## Work function and net spin moment per atom calculated for films with (100) faces

For 6 films with (100) faces, the work function and net spin moment per atom were computed at the vdW-DF-cx level with SIESTA 5.4.2. The results are collected in the table. Prior to these calculations, all structures were relaxed using PBEsol.

```
crystal       crystal structure   film  work function (eV)  net moment per atom (μB)
NaNiO2(100)                C2/m  7.5 Å                5.61                     0.244
TiVO4(100)              P-42_1m  4.6 Å                5.02                     0.166
VPt3(100)                I4/mmm  5.8 Å                4.96                     0.352
CoCu(100)                  C2/m  4.0 Å                4.82                     0.826
Fe2TeSe(100)               Pmmn  5.8 Å                4.46                     0.845
FeNi(100)                P4/nmm  4.9 Å                4.14                     1.664
```

Crystals with a larger work function tend to have a smaller net spin moment per atom. An exception is formed by NaNiO2(100) and TiVO4(100): the work function of NaNiO2(100) (5.61 eV) is larger than that of TiVO4(100) (5.02 eV), yet its net spin moment per atom (0.244 μB) is larger than that of TiVO4(100) (0.166 μB). Among the crystals listed, FeNi(100) has the largest net spin moment per atom, at 1.664 μB, and TiVO4(100) the smallest, at 0.166 μB.